### Elastic constant C33, transverse speed of sound and longitudinal speed of sound of crystals of space group P4/mmm

For 13 crystals of space group P4/mmm, the table gives the elastic constant C33, transverse speed of sound and longitudinal speed of sound as calculated with MEAM in LAMMPS.

\begin{tabular}{lrrr}
\hline
crystal & C33 (GPa) & transverse speed of sound (km/s) & longitudinal speed of sound (km/s) \\
\hline
Fe8Co7Ni & 241.0 & 3.057 & 6.2 \\
MnFe3Ni12 & 273.8 & 3.209 & 5.9 \\
FeCo2Ni & 293.0 & 3.228 & 6.2 \\
Co5Pd & 313.5 & 3.275 & 6.1 \\
Fe9Co5Ni2 & 228.9 & 2.862 & 6.0 \\
MnCoNi6 & 255.2 & 3.070 & 5.8 \\
Fe3CoNi2 & 276.3 & 2.821 & 5.8 \\
MnFe6Co & 234.1 & 3.198 & 6.0 \\
MnFeCo2 & 240.9 & 2.618 & 5.7 \\
Al5CoNi4 & 208.7 & 3.617 & 6.6 \\
MnFeCo6 & 266.6 & 3.006 & 5.9 \\
CoNi & 288.8 & 3.305 & 6.2 \\
Mn3Fe13 & 229.8 & 3.244 & 5.9 \\
\hline
\end{tabular}

In most cases, a crystal with a higher transverse speed of sound also has a higher longitudinal speed of sound. The tendency does not hold for Mn3Fe13 and Fe8Co7Ni: Mn3Fe13 has the higher transverse speed of sound, 3.244 km/s against 3.057 km/s, but a lower longitudinal speed of sound, 5.9 km/s against 6.2 km/s. Splitting the table, the 9 crystals that contain iron give a mean transverse speed of sound of 3.027 km/s and the remaining ones 3.317 km/s. For the transverse speed of sound, the extremes are Al5CoNi4 at 3.617 km/s and MnFeCo2 at 2.618 km/s.